Below are the mean nearest-neighbour distance and density of 13 crystals of space group Pmmm that contain nickel. These were computed, not measured. We used SevenNet-l3i5 as run in SevenNet. The mean atomic mass was not a result of the calculations. It followed from the formula.

| crystal | mean atomic mass (u) | mean nearest-neighbour distance (Å) | density (g/cm³) |
|---|---|---|---|
| Al6NiRh3Ru2 | 61 | 2.565 | 7.603 |
| MnFeCo2Ni2Pd2 | 70 | 2.557 | 9.347 |
| MnAl4Co2Ni | 42 | 2.485 | 5.820 |
| FeCoNiPt | 92 | 2.552 | 12.478 |
| NiCu3 | 62 | 2.515 | 9.038 |
| Fe3Ni8Au | 70 | 2.485 | 9.857 |
| TaCoNiIr | 123 | 2.622 | 15.317 |
| BaSrCoNiO5 | 47 | 2.077 | 5.824 |
| FeNiPt2 | 126 | 2.646 | 15.376 |
| MnCoNiPd | 70 | 2.603 | 9.111 |
| NbCoNiIr | 101 | 2.622 | 12.523 |
| Al8Co3Ni5 | 43 | 2.479 | 5.956 |
| NiAg2Pd | 95 | 2.742 | 10.032 |

A higher mean atomic mass generally went with a larger mean nearest-neighbour distance. This was a tendency, not a strict rule. Fe3Ni8Au went against this. Its mean atomic mass was higher than that of Al6NiRh3Ru2 (70 u against 61 u). Yet its mean nearest-neighbour distance was smaller: 2.485 Å against 2.565 Å. Likewise, FeCoNiPt did not follow the pattern when set against MnCoNiPd. Its mean atomic mass was higher: 92 u compared with 70 u. Its mean nearest-neighbour distance was nevertheless smaller: 2.552 Å compared with 2.603 Å. NiAg2Pd had the largest mean nearest-neighbour distance in the table, 2.742 Å. BaSrCoNiO5 had the smallest, 2.077 Å.

These calculations did not show whether every crystal here can be made. Some exist only on paper.